SevenNet calculations with SevenNet-0 gave the longitudinal speed of sound, Debye temperature and minimum optical phonon frequency of the 18 crystals of three elements set out in the table.

| crystal | structure | longitudinal speed of sound (km/s) | elastic Debye temperature (K) | min. optical phonon at Γ (cm⁻¹) |
|---|---|---|---|---|
| Sc3Al2N5 | C2/m | 10.1 | 850.18 | -69.87 |
| YAlO3 | cubic perovskite | 8.1 | 699.42 | -92.48 |
| AlInO3 | R-3c | 6.4 | 480.58 | -138.94 |
| Mg3CdO4 | Cm | 6.3 | 432.11 | 90.94 |
| WSiC2 | Cm | 6.2 | 370.49 | 73.53 |
| AlAuO2 | R-3m | 5.2 | 369.59 | 100.75 |
| Co6NiPt | P4/mmm | 5.1 | 356.74 | 97.28 |
| In3SbO6 | R3 | 5.1 | 345.15 | 108.16 |
| Fe5Ni2Pt3 | P4/mmm | 4.7 | 314.59 | 39.56 |
| ZrNi2Sb | P6_3/mmc | 4.7 | 256.70 | 72.92 |
| HfSnS4 | R-3m | 4.5 | 226.90 | 55.31 |
| TaNbW2 | P2/m | 4.5 | 217.84 | 57.72 |
| NiCu2Sn | P2_1/m | 4.1 | 209.83 | 67.64 |
| LiCuAg | Imma | 4.1 | 250.86 | -26.22 |
| DyScTe2 | R-3m | 3.5 | 192.89 | 76.60 |
| CaCu2Sn2 | C2/m | 3.5 | 181.85 | 76.02 |
| Si2Sn2Pb | R3m | 3.4 | 157.82 | 19.87 |
| Na6BiP | P-6m2 | 3.1 | 168.41 | 47.79 |

As far as this table goes, knowing the Debye temperature of a crystal tells one little about its minimum optical phonon frequency. The 4 crystals that contain aluminium have a mean minimum optical phonon frequency of -50.14 cm⁻¹, against 61.22 cm⁻¹ for the others. Where the table gives a phonon frequency below zero, read it as imaginary: the structure is not stable in this form.